### A table of point defects in crystals that contain nickel with their defect formation energy and maximum shift of a host atom

This table holds calculated defect formation energy and maximum shift of a host atom for 16 point defects in crystals that contain nickel. The method was SevenNet-0, run in SevenNet 0.13.0.

```
crystal   crystal structure                                                               defect  defect formation energy (eV)  max. shift of a host atom (Å)
NiAs2                  Pa-3                                  Ni-on-As antisite, cell of 24 atoms                          1.64                            1.2
Ga2NiS4                   –                     S vacancy (3-fold site), sheet, cell of 27 atoms                          1.79                            0.4
Ni3PdSi4                 Pm                    Si-on-Ni antisite (site 3 of 3), cell of 32 atoms                          1.36                            0.4
Ni                      fcc                                    Ni interstitial, cell of 28 atoms                          4.74                            0.3
MnInNi2             Heusler                                         In vacancy, cell of 31 atoms                          1.42                            0.3
In2Ni3S2               R-3m                                         Ni vacancy, cell of 27 atoms                          0.60                            0.3
TiAl4Ni                Amm2                                     C interstitial, cell of 37 atoms                          0.29                            0.3
Ni2B                 I4/mcm                                         Ni vacancy, cell of 23 atoms                          0.68                            0.2
In2Ni9Sb             P4/mmm                                         In vacancy, cell of 47 atoms                          2.20                            0.1
Co3NiSi8               Cmmm                    Si-on-Co antisite (site 1 of 2), cell of 24 atoms                          2.52                            0.1
LiAl2Ni             Heusler                                         Li vacancy, cell of 31 atoms                          0.27                            0.1
NiRuSi4              P4/mmm                                  Si-on-Ni antisite, cell of 24 atoms                          1.72                            0.1
CoNiSi4              P4/mmm  Co vacancy, −1% biaxial strain in the (001) plane, cell of 23 atoms                          2.31                            0.1
MnNi3            Cu3Au type                                         Ni vacancy, cell of 31 atoms                          0.98                            0.1
NiCu                   R-3m                                         Cu vacancy, cell of 31 atoms                          0.78                            0.1
FeNi6Pt               Fm-3m                                  Ni-on-Pt antisite, cell of 32 atoms                          0.33                            0.1
```

The defect formation energy ranges from 0.27 eV for the Li vacancy in LiAl2Ni to 4.74 eV for the Ni interstitial in Ni. Knowing the maximum shift of a host atom of a crystal here does not help to guess its defect formation energy. Each defect carries no charge. The energies assume atoms are exchanged with the pure elements.